The c-axis Drude plasma energy and transverse speed of sound of the 12 crystals of space group P-3m1 in the following table are calculated values, obtained with PBEsol as implemented in the unnamed code.

| crystal | c-axis Drude plasma energy (eV) | transverse speed of sound (km/s) |
|---|---|---|
| ZrSi2N3 | 1.2 | 5.40 |
| HfTi2CN2 | 5.2 | 4.70 |
| ZrHf2C2N | 4.2 | 4.17 |
| HfNb2CN2 | 6.8 | 4.15 |
| KTiS2 | 1.0 | 3.46 |
| AlCu2Ru | 4.8 | 2.98 |
| LaSi2Ge2 | 4.9 | 2.47 |
| AlAg | 5.9 | 1.96 |
| CuAuGe2 | 6.6 | 1.73 |
| CdAg2Au | 7.9 | 1.52 |
| InCu2Au | 6.9 | 1.37 |
| InAg2Au | 7.4 | 1.29 |

The c-axis Drude plasma energy and the transverse speed of sound tend to move in opposite directions: where the c-axis Drude plasma energy is higher, the transverse speed of sound is mostly lower. The tendency does not hold for every pair. HfTi2CN2 has the higher c-axis Drude plasma energy (5.2 eV against 1.0 eV for KTiS2), yet its transverse speed of sound of 4.70 km/s is higher than that of KTiS2, at 3.46 km/s. The comparison of HfNb2CN2 with LaSi2Ge2 yields an exception too, because the c-axis Drude plasma energy of HfNb2CN2 is higher (6.8 eV against 4.9 eV) and yet its transverse speed of sound is higher, 4.15 km/s as opposed to 2.47 km/s for LaSi2Ge2.